### Calculated surface energy and band gap for films that contain cadmium

The table below holds calculated values of surface energy and band gap for 11 films that contain cadmium. All of them come from PBEsol runs in VASP 6.6.1.

| crystal | crystal structure | film | surface energy (J/m²) | band gap (eV) |
|---|---|---|---|---|
| CdAg3(0001) | P6_3/mmc | 4.8 Å | 0.86 | 0.0 |
| CdS(001) | rock salt | 13.6 Å | 0.39 | 0.0 |
| Mg2ZnCdO4(11-20) | R-3m | 7.7 Å | 1.73 | 0.5 |
| Zn3Cd2S5(11-20) | R3m | 3.9 Å | 0.35 | 2.6 |
| CdPbSeS(11-20) | R3m | 8.0 Å | 0.26 | 1.5 |
| CdHg4S5(11-20) | R3m | 8.3 Å | 0.26 | 0.9 |
| LiCdAg2(110) | Heusler | 6.9 Å | 0.88 | 0.0 |
| CdCuSe2(11-20) | R3m | 6.0 Å | 0.43 | 0.0 |
| MgZn2CdO4(010) | Amm2 | 11.8 Å | 2.40 | 0.0 |
| CdPb3Te4(100) | C2/m | 7.3 Å | 0.47 | 0.3 |
| Cd5TeSe2S2(100) | Imm2 | 8.6 Å | 0.32 | 1.5 |

The mean surface energy is 1.49 J/m² for the 3 crystals that contain zinc and 0.48 J/m² for all others. A larger band gap tends to go with a lower surface energy.

Mg2ZnCdO4(11-20) breaks the pattern relative to CdS(001). Its band gap is larger (0.5 eV against 0.0 eV), and still its surface energy is higher (1.73 J/m² against 0.39 J/m²). Likewise, Zn3Cd2S5(11-20) shows a larger band gap than CdHg4S5(11-20) (2.6 eV versus 0.9 eV) and still has a surface energy (0.35 J/m²) that is higher than that of CdHg4S5(11-20) (0.26 J/m²).